Calculated mean nearest-neighbour distance and surface energy of films that contain molybdenum

The table gives the mean nearest-neighbour distance and surface energy of 12 films that contain molybdenum, all of which I computed at the PET-OMAD-S level using UPET 0.3.1.

<table>
<tr><th>crystal</th><th>crystal structure</th><th>film</th><th>mean nearest-neighbour distance (Å)</th><th>surface energy (J/m²)</th></tr>
<tr><td>Mo2C(001)</td><td>Pbcn</td><td>7.8 Å</td><td>2.0653</td><td>3.369</td></tr>
<tr><td>VMoC2(10-10)</td><td>R-3m</td><td>4.3 Å</td><td>1.9562</td><td>3.144</td></tr>
<tr><td>Ta2WMo2(100)</td><td>C2/m</td><td>13.0 Å</td><td>2.6439</td><td>3.111</td></tr>
<tr><td>NbWMo(010)</td><td>Fmm2</td><td>4.5 Å</td><td>2.5868</td><td>2.778</td></tr>
<tr><td>CrMo3C2N2(11-20)</td><td>P-6m2</td><td>5.6 Å</td><td>2.0012</td><td>2.715</td></tr>
<tr><td>TiMo4(010)</td><td>Fmmm</td><td>4.5 Å</td><td>2.5629</td><td>2.641</td></tr>
<tr><td>MoP(11-20)</td><td>WC type</td><td>6.5 Å</td><td>2.3980</td><td>2.516</td></tr>
<tr><td>Ni3Mo(100)</td><td>Pmmn</td><td>4.2 Å</td><td>2.4058</td><td>2.362</td></tr>
<tr><td>NbWMoSi6(100)</td><td>Fmm2</td><td>4.6 Å</td><td>2.5232</td><td>2.122</td></tr>
<tr><td>VMoN2(10-10)</td><td>P-3m1</td><td>4.8 Å</td><td>1.9951</td><td>1.996</td></tr>
<tr><td>MoGe2(010)</td><td>Pnma</td><td>3.5 Å</td><td>2.5104</td><td>1.886</td></tr>
<tr><td>ReMoTe2S2(110)</td><td>Imm2</td><td>10.0 Å</td><td>2.4583</td><td>0.592</td></tr>
</table>

I find no clear relation between the mean nearest-neighbour distance and the surface energy in this set. Averaged over the 3 crystals that contain carbon, the surface energy is 3.076 J/m². The remaining crystals average 2.223 J/m². The surface energy ranges from 0.592 J/m² for ReMoTe2S2(110) to 3.369 J/m² for Mo2C(001).